### Calculated mean nearest-neighbour distance, density and effective hole mass of crystals that contain aluminium

Listed below are 8 crystals that contain aluminium with their mean nearest-neighbour distance, density and effective hole mass, as computed with LDA in CP2K. Densities obtained with LDA are usually slightly higher than measured, since the calculated volumes are slightly smaller.

```
crystal        structure  mean nearest-neighbour distance (Å)  density (g/cm³)  hole mass (mₑ)
AlGa2InO6             Cm                                1.880            5.827           0.760
Al4C3               R-3m                                1.941            3.090           0.809
AlBi3O6               R3                                2.046            8.988           1.543
Sc2AlGaN4             Cm                                2.088            5.106           0.445
AlIn2N3             Immm                                2.155            7.466           0.507
Al2Ga3P5             R3m                                2.343            3.499           0.253
AlGa2InP4             Pm                                2.363            4.000           0.229
Al2Ga4SbAs2P3         Cm                                2.383            4.420           0.192
```

A larger effective hole mass tends to accompany a smaller mean nearest-neighbour distance, though not in every case. AlBi3O6 and AlGa2InO6 are one exception. AlBi3O6 has the larger effective hole mass of the two, 1.543 mₑ compared with 0.760 mₑ, while its mean nearest-neighbour distance, 2.046 Å, is larger than that of AlGa2InO6, 1.880 Å.

Of the crystals listed, AlBi3O6 has the largest effective hole mass (1.543 mₑ) and Al2Ga4SbAs2P3 the smallest (0.192 mₑ). The 3 crystals in the table that contain phosphorus differ in mean effective hole mass from the others: 0.225 mₑ compared with 0.813 mₑ.